**Computed maximum atomic spin moments for crystals that contain sulfur**

Calculations with r2SCAN, performed in GPAW 26.7.0, provide the maximum atomic spin moments of the 11 crystals that contain sulfur shown below. Structural relaxation preceded the calculations and was carried out with PBE. Unlike the other columns, the mean atomic mass is derived from the formula rather than from the calculations.

| crystal | structure | mean atomic mass (u) | max. spin moment of an atom (μB) |
|---|---|---|---|
| NaVS2 | P-3m1 | 34.5 | 1.819 |
| CrCuS2 | R3m | 44.9 | 2.826 |
| V4AlS8 | F-43m | 37.5 | 1.277 |
| MoSO | half-Heusler | 48.0 | 1.764 |
| MnZnCd2S4 | Cm | 59.2 | 4.305 |
| FeCu2SnS4 | I-42m | 53.7 | 3.243 |
| MnHgS2 | P3m1 | 79.9 | 4.330 |
| V4GaS8 | F-43m | 40.8 | 1.265 |
| V2S5 | Cmmm | 37.5 | 1.066 |
| CrTlS2 | R3m | 80.1 | 2.805 |
| MnCu2SnS4 | I-42m | 53.6 | 4.195 |

Values of the maximum atomic spin moment extend from 4.330 μB in the case of MnHgS2 to 1.066 μB in the case of V2S5. As a rule, though with some exceptions, the mean atomic mass is higher for crystals whose maximum atomic spin moment is larger. Compared with V4GaS8, NaVS2 has a larger maximum atomic spin moment (1.819 μB versus 1.265 μB) but a lower mean atomic mass (34.5 u versus 40.8 u), contrary to the general pattern. MnCu2SnS4 likewise departs from the trend. Its maximum atomic spin moment (4.195 μB) is larger than that of CrTlS2 (2.805 μB), while its mean atomic mass, at 53.6 u, is lower than the 80.1 u of CrTlS2. For the 3 crystals that contain manganese, the mean maximum atomic spin moment comes to 4.277 μB, whereas the other crystals average 2.008 μB.